The band gaps shown here were calculated for 7 crystals of space group C2/c with Quantum ESPRESSO at the RPBE level. The crystal structures had been relaxed with PBE before these calculations. The mean atomic mass is not a calculated result. It follows from the chemical formula.

```
crystal,mean atomic mass (u),band gap (eV)
MgSiO3,20,4.83
Mg3Ga2N4,30,1.51
Mg3Sc2N4,24,1.91
Li2ZrO3,26,4.00
Mg3Al2N4,20,2.78
Mg3In2N4,40,0.26
Li2TiO3,18,3.14
```

Crystals with larger band gaps mostly have lower mean atomic masses. The trend does not always hold. Li2ZrO3 has a larger band gap than Mg3Al2N4 (4.00 eV against 2.78 eV), yet its mean atomic mass is higher: 26 u compared with 20 u.